Calculations with PBE in CP2K 2026.2 gave the formation energies for 7 crystals of space group R-3 that contain selenium, which are tabulated below. Values of the mean atomic mass were taken from the formula of each crystal rather than from the calculations.

| crystal | mean atomic mass (u) | formation energy (eV/atom) |
|---|---|---|
| SnPb6Se7 | 136.8 | -0.55 |
| Ir3Se8 | 109.9 | -0.25 |
| Tl6SeO6 | 107.8 | -0.59 |
| Ta3Se8 | 106.8 | -0.39 |
| Li2TaNbSe6 | 76.2 | -0.76 |
| ScNbSe3 | 75.0 | -1.21 |
| VMnB2Se6 | 60.1 | -0.24 |

The highest formation energy in the table was found for VMnB2Se6, at -0.24 eV/atom, and the lowest for ScNbSe3, at -1.21 eV/atom. Within this set of crystals, the formation energy showed no clear dependence on the mean atomic mass.